For 6 crystals of two elements, we calculated the Fermi velocity and density of states near the Fermi level with r2SCAN in VASP 6.6.1, and the results are gathered in the table below. We take the crystal structures as relaxed earlier with PBEsol. We should keep in mind that the mean atomic mass comes from the formula alone, not from the calculations.

```
crystal,structure,mean atomic mass (u),mean Fermi velocity (×10⁵ m/s),DOS within 0.2 eV of the Fermi level (states/eV per atom)
LiZn,R-3m,36.2,10.31,0.311
MoN,rock salt,55.0,6.32,0.799
LiPd,WC type,56.7,7.95,0.294
Sr2N,R-3m,63.1,5.06,0.293
Ba2N,R-3m,96.2,3.01,0.555
ZrPt,Cmcm,143.2,5.10,0.372
```

There is a general tendency for the mean atomic mass to be lower in crystals whose Fermi velocity is higher. Not every pair follows this. Although LiPd has a higher Fermi velocity than MoN (7.95 ×10⁵ m/s against 6.32 ×10⁵ m/s), its mean atomic mass is higher (56.7 u against 55.0 u). Averaged over the 3 crystals that contain nitrogen, the Fermi velocity is 4.80 ×10⁵ m/s, compared with 7.79 ×10⁵ m/s for the remaining crystals.